This table collects the work function and surface energy of 7 films that contain cobalt. Each value was calculated in GPAW with PBE.

```
crystal,crystal structure,film,work function (eV),surface energy (J/m²)
TiBeCo2(110),Heusler,3.9 Å,4.272,2.30
CoB(100),Pnma,12.9 Å,4.321,3.05
CoSi(001),P2_13,8.9 Å,4.516,1.90
ZrHfCo4Si4(010),C2/m,7.5 Å,4.544,2.57
CoAuSi2(100),Pmn2_1,3.5 Å,4.738,1.13
Co2NiSi6(100),I4/mmm,5.7 Å,4.870,1.62
CoNi2Si6(100),I4/mmm,5.7 Å,4.933,1.49
```

Of all entries, CoB(100) shows the highest surface energy and CoAuSi2(100) the lowest, with values of 3.05 J/m² and 1.13 J/m². The table shows a tendency for the surface energy to be lower in crystals whose work function is larger. The comparison of CoB(100) with TiBeCo2(110) departs from the trend: the work function is 4.321 eV for CoB(100) and 4.272 eV for TiBeCo2(110), but the surface energy is 3.05 J/m² and 2.30 J/m², so CoB(100) has the higher value.